**Memo on density of states near the Fermi level and work function of films with (100) faces**

The density of states near the Fermi level and work function of 20 films with (100) faces are tabulated below. I obtained them from calculations with r2SCAN, carried out in VASP 6.6.1.

```
crystal        crystal structure    film  DOS within 0.2 eV of the Fermi level (states/eV per atom)  work function (eV)
Ni2PtRu3(100)               Pmma   5.6 Å                                                      1.508                4.90
W5Mo(100)                   C2/m   4.7 Å                                                      1.466                4.15
Ti2Cu(100)                I4/mmm   4.3 Å                                                      1.312                3.69
Nb8In(100)                I4/mmm  19.7 Å                                                      1.019                3.86
TiAl(100)                 P4/nmm   9.8 Å                                                      0.875                3.47
ThBi2(100)                P4/nmm   6.8 Å                                                      0.847                3.98
Al3Ru4Mo(100)             I4/mmm   6.4 Å                                                      0.829                4.86
Ta2Ni3(100)               P4/nmm   9.4 Å                                                      0.788                4.22
WMo(100)                    C2/m   8.9 Å                                                      0.722                4.73
ThPt2Si2(100)             P4/nmm   4.3 Å                                                      0.707                4.31
NbW8(100)                 I4/mmm  14.3 Å                                                      0.683                4.36
NbWO4(100)                  Cmmm   3.5 Å                                                      0.542                6.01
SrAl4(100)                I4/mmm   6.6 Å                                                      0.522                3.92
VWN2(100)                   Imm2   7.0 Å                                                      0.507                4.64
ZrCoBC(100)               P4/nmm  10.1 Å                                                      0.430                4.36
NiCu6(100)                  C2/m   8.3 Å                                                      0.403                4.58
TaW2Si6(100)                C2/m  15.8 Å                                                      0.390                4.40
In(100)                   I4/mmm  16.8 Å                                                      0.378                3.96
TiWO4(100)                 I-4m2   3.9 Å                                                      0.364                3.99
NiSi(100)                   Pmmn  13.3 Å                                                      0.300                4.85
```

Of all entries, NbWO4(100) shows the largest work function (6.01 eV), while TiAl(100) shows the smallest work function (3.47 eV). Comparing density of states near the Fermi level with work function across these crystals gives no recognisable trend. Nb8In(100) and SrAl4(100) have nearly the same work function (3.86 eV and 3.92 eV) but clearly different densities of states near the Fermi level (1.019 states/eV per atom and 0.522 states/eV per atom).